For 7 point defects in crystals that contain carbon, we calculated the change in volume per atom and maximum gap near the Fermi level using PBE as implemented in VASP, and the results are collected here.

| crystal | crystal structure | defect | change in volume (%) | max. gap near the Fermi level (eV) |
|---|---|---|---|---|
| SiPbC2 | P3m1 | 8.33% Ga | -1.99 | 0.4 |
| Si4SnC5 | R3m | Ga-doped, cell of 40 atoms | -1.76 | 1.1 |
| HfC | P6_3mc | 6.25% N | -0.58 | 0.8 |
| SiC | I-4m2 | Al-doped, +0.5% biaxial strain in the (001) plane, cell of 32 atoms | 0.53 | 1.3 |
| Cs4PdPtC4 | P-3m1 | Ag-doped, cell of 40 atoms | 0.91 | 1.3 |
| TiSiC2 | P3m1 | Zr-doped, cell of 32 atoms | 1.64 | 1.0 |
| C | diamond | Al-doped, cell of 54 atoms | 3.41 | 3.2 |

Among these crystals, Al-doped C has the largest change in volume per atom (3.41 %) and SiPbC2 with 8.33% Ga the smallest (-1.99 %). Crystals with a larger change in volume per atom tend to have a larger maximum gap near the Fermi level as well. Zr-doped TiSiC2 and Al-doped SiC go against this trend: Zr-doped TiSiC2 has the larger change in volume per atom of the two (1.64 % against 0.53 %), yet its maximum gap near the Fermi level is smaller (1.0 eV against 1.3 eV). The 4 crystals that contain silicon have a mean change in volume per atom of -0.40 %, compared with 1.25 % for the rest.